# Table of band gap and formation energy for a set of crystals of space group Immm that contain silver

The table below lists the band gap and formation energy of 10 crystals of space group Immm that contain silver, as calculated with PBEsol in the unnamed code. Unlike the other columns, the mean atomic mass was not calculated but derived from the formula. The present calculations do not address whether all of these crystals can be made. Certain of them exist only on paper.

| crystal | band gap (eV) | mean atomic mass (u) | formation energy (eV/atom) |
|---|---|---|---|
| InAgAu2Sn2 | 0.0 | 142.3 | -0.125 |
| Ag4Pt | 0.0 | 125.3 | 0.010 |
| La3Ag4Sn4 | 0.0 | 120.3 | -0.632 |
| In3Ag | 0.0 | 113.1 | 0.037 |
| Cu2Ag | 0.0 | 78.3 | 0.092 |
| KAg2Cl3 | 1.5 | 60.2 | -0.925 |
| Na4AgBr2Cl3 | 2.6 | 46.6 | -1.487 |
| Na3Ag2Cl5 | 1.8 | 46.2 | -1.280 |
| Na4AgBr2F3 | 1.6 | 41.7 | -1.829 |
| Li4AgBr2Cl3 | 2.8 | 40.2 | -1.495 |

Where the band gap is larger, the mean atomic mass is usually lower. This does not hold for Na4AgBr2Cl3 and Na4AgBr2F3. The band gap is 2.6 eV for Na4AgBr2Cl3 and 1.6 eV for Na4AgBr2F3, while the mean atomic mass is 46.6 u and 41.7 u, so the mean atomic mass of Na4AgBr2Cl3 is higher. The 4 crystals that contain chlorine have a mean band gap of 2.2 eV, compared with 0.3 eV for the others.